### Degree of spin polarisation near the Fermi level, density of states near the Fermi level and maximum atomic spin moment computed for crystals of three elements

Listed below are the degree of spin polarisation near the Fermi level, density of states near the Fermi level and maximum atomic spin moment of 9 crystals of three elements, as calculated using LDA and the CP2K code. The crystal structures had previously been relaxed with PBEsol. The mean atomic mass is not a calculated quantity but follows directly from the chemical formula.

```
crystal,structure,degree of spin polarisation (%),mean atomic mass (u),DOS within 0.2 eV of the Fermi level (states/eV per atom),max. spin moment of an atom (μB)
MgMnO2,P4/mmm,44.6,28,0.291,3.3
NaVS2,R3m,97.9,35,1.034,2.1
Fe3NiB2,Fmm2,15.6,41,0.613,2.2
Co3Ge2S2,R-3m,14.5,55,0.635,0.2
AlFe6Ge2,P-62m,47.3,56,0.790,2.3
GaFeCo2,Heusler,37.5,61,0.312,2.9
ZrFe2Ge2,I4/mmm,50.0,70,1.057,1.2
ZrFe2Sn2,I4/mmm,46.6,88,0.710,2.6
MnCrTe2,P-3m1,6.4,91,0.616,4.0
```

- The degree of spin polarisation near the Fermi level ranges from 6.4 % for MnCrTe2 to 97.9 % for NaVS2.
- The degree of spin polarisation near the Fermi level tends to be higher where the density of states near the Fermi level is higher, although the trend is not strict.
- One departure from the trend involves Co3Ge2S2 and MgMnO2: Co3Ge2S2 has the higher density of states near the Fermi level of the two (0.635 states/eV per atom versus 0.291 states/eV per atom) but the lower degree of spin polarisation near the Fermi level (14.5 % versus 44.6 %).